**Summary of volume per atom and density in crystals of space group P4/mmm**

AM05 calculations in SIESTA give the volume per atom and density shown below for 9 crystals of space group P4/mmm. The column of mean atomic mass needs no calculation, since the formula fixes it.

| crystal | mean atomic mass (u) | volume per atom (Å³) | density (g/cm³) |
|---|---|---|---|
| ZnAlRh2 | 74.55 | 13.1 | 9.5 |
| Sc2CuAu | 87.61 | 17.7 | 8.2 |
| LiBi | 107.96 | 23.6 | 7.6 |
| CsKAu2 | 141.49 | 33.8 | 6.9 |
| In2TeS | 97.32 | 26.3 | 6.1 |
| Ga2TeS | 74.78 | 21.6 | 5.7 |
| Y2PS | 60.21 | 21.2 | 4.7 |
| Al2TeS | 53.41 | 21.1 | 4.2 |
| CsBr2F | 77.93 | 33.7 | 3.8 |

Where the volume per atom is larger, the mean atomic mass is usually higher too. One case against the tendency is Ga2TeS versus Sc2CuAu: volume per atom 21.6 Å³ against 17.7 Å³, but mean atomic mass 74.78 u against 87.61 u, so the mean atomic mass of Ga2TeS is lower.

Al2TeS is another exception: its volume per atom is larger than that of ZnAlRh2 (21.1 Å³ against 13.1 Å³), yet its mean atomic mass is lower (53.41 u against 74.55 u). Although CsKAu2 and CsBr2F nearly match in volume per atom (33.8 Å³ against 33.7 Å³), their mean atomic masses are clearly apart, 141.49 u against 77.93 u.